Crystals of space group P3m1: band gaps

The calculations used r2SCAN+D3(BJ) as implemented in the unnamed plane-wave code. They were carried out for 9 crystals of space group P3m1. The table gives the resulting band gaps. Before these calculations, all structures were relaxed with PBE+D3(BJ). The mean atomic mass was taken from the formula. The calculations do not affect it.

| crystal | mean atomic mass (u) | band gap (eV) |
|---|---|---|
| Ga3InSe2S2 | 68 | 1.4 |
| SnSeS | 77 | 1.0 |
| Sn2SeS3 | 69 | 0.9 |
| Hf5Se3S7 | 90 | 0.4 |
| Zr5Se3S7 | 61 | 0.3 |
| Ti5Se3S7 | 47 | 0.0 |
| PtSeS | 102 | 0.0 |
| Ge5Se3S7 | 55 | 0.0 |
| VMoTe2S2 | 78 | 0.0 |

Down the group, the band gap rises steadily: Ti5Se3S7 0.0 eV, Zr5Se3S7 0.3 eV, Hf5Se3S7 0.4 eV. The band gap and the mean atomic mass show no clear relation in this table.